**Crystals that contain silver: volume per atom and formation energy**

Using r2SCAN as implemented in the unnamed code, the volume per atom and formation energy were calculated for 10 crystals that contain silver. The results are shown below.

```
crystal     structure  volume per atom (Å³)  formation energy (eV/atom)
Sr2AgSbO6        I4/m                  13.4                      -1.914
Cu2AgRh       Heusler                  13.5                       0.124
Li4Cu3AgS4      I-42m                  15.2                      -0.817
Ni3Ag3Sn2       P-4m2                  15.4                       0.064
Ta2Al5Ag       P4/mmm                  16.2                      -0.112
GaAgBrN           R3m                  17.2                      -0.271
Ca3Ag3AsP2      P-62m                  20.4                      -0.887
Ag2HIO           Pnma                  21.3                      -0.475
Y3Ag4             R-3                  23.1                      -0.307
Ag2HgSnSe4      I-42m                  28.2                      -0.292
```

In this set, no crystal has a formation energy above that of Cu2AgRh (0.124 eV/atom), and none has one below that of Sr2AgSbO6 (-1.914 eV/atom). In this table, the formation energy and the volume per atom show no clear relation.